Below are 14 crystals of space group C2/m that contain cobalt. For each, the net spin moment per atom and degree of spin polarisation near the Fermi level are given. The values come from PBEsol calculations in Quantum ESPRESSO.

| crystal | net moment per atom (μB) | degree of spin polarisation (%) |
|---|---|---|
| FeCo2 | 1.934 | 61.03 |
| Co2NiPt3 | 0.889 | 64.78 |
| Li2VCoS4 | 0.246 | 74.21 |
| FeCoNi | 1.624 | 61.05 |
| CoCu3 | 0.373 | 58.38 |
| Fe4Co | 2.308 | 10.57 |
| SrCaCo4As4 | 0.257 | 17.30 |
| Co3Ni2 | 1.267 | 67.75 |
| Co7Rh | 1.575 | 65.88 |
| MnFe2Co2 | 2.140 | 13.29 |
| Co3Se4 | 0.016 | 4.11 |
| CoNi6 | 0.801 | 75.65 |
| Co7Cu | 1.444 | 72.41 |
| CoNi2Cu | 0.708 | 67.64 |

No consistent relation between the net spin moment per atom and the degree of spin polarisation near the Fermi level appears in this set. The mean degree of spin polarisation near the Fermi level is 67.37 % for the 5 crystals that contain nickel, and 41.91 % for the rest.